Calculated band gap and maximum atomic spin moment for a set of crystals of four elements

Calculations with VASP 6.6.1 at the SCAN level supply the band gap and maximum atomic spin moment of the 6 crystals of four elements assembled in the table. The column of mean atomic masses derives from the formulas and not from the calculations.

```
crystal,mean atomic mass (u),band gap (eV),max. spin moment of an atom (μB)
CsFeMo2O8 (P-3m1),42.39,1.8,4.16
NiWPb2O6 (Fm-3m),75.29,2.3,1.70
Sr2NiWO6 (Fm-3m),51.38,2.5,1.69
CsVMo2O8 (P-3m1),41.98,0.0,1.68
Hf3VCN3 (Amm2),80.06,0.0,1.67
Hf2RuSiN4 (Pmmm),67.77,0.0,1.25
```

The comparison of Sr2NiWO6 and Hf3VCN3 is instructive: their maximum atomic spin moments, 1.69 μB and 1.67 μB, nearly coincide, yet their band gaps of 2.5 eV and 0.0 eV are clearly apart. The data suggest that the band gap is generally larger in crystals whose maximum atomic spin moment is larger. A counterexample is provided by CsFeMo2O8, whose maximum atomic spin moment is larger than that of Sr2NiWO6 (4.16 μB against 1.69 μB) while its band gap is smaller (1.8 eV against 2.5 eV).